A table of formation energies for crystals that contain bismuth

For 11 crystals that contain bismuth, the table gives the formation energies. These are calculated values, obtained with PBEsol in VASP. Note that the mean atomic mass comes from the formula alone, not from the calculations.

```
crystal,formation energy (eV/atom),mean atomic mass (u)
Ba2TaBiSe6 (Fm-3m),-0.9874,114
Ga2BiN3 (Imm2),-0.0521,65
Rb3Bi (P6_3/mmc),-0.2674,116
Ni2BiAsP2 (P2_1),-0.2199,77
Ga2Au4Sn4BiSb (P-42m),-0.0966,144
AlGaBi2 (P-4m2),0.0879,129
Sc2FeBiO6 (Cm),-2.2825,45
Zr2AlRh4Bi (R-3m),-0.7403,104
Sr3LaBi2 (Immm),-0.7385,137
AlGa2InBiSbAs2 (Pm),-0.1322,95
BaSrBiCl (P4/mmm),-1.4956,117
```

Sorting the crystals by mean atomic mass does not put them in any recognizable order of formation energy.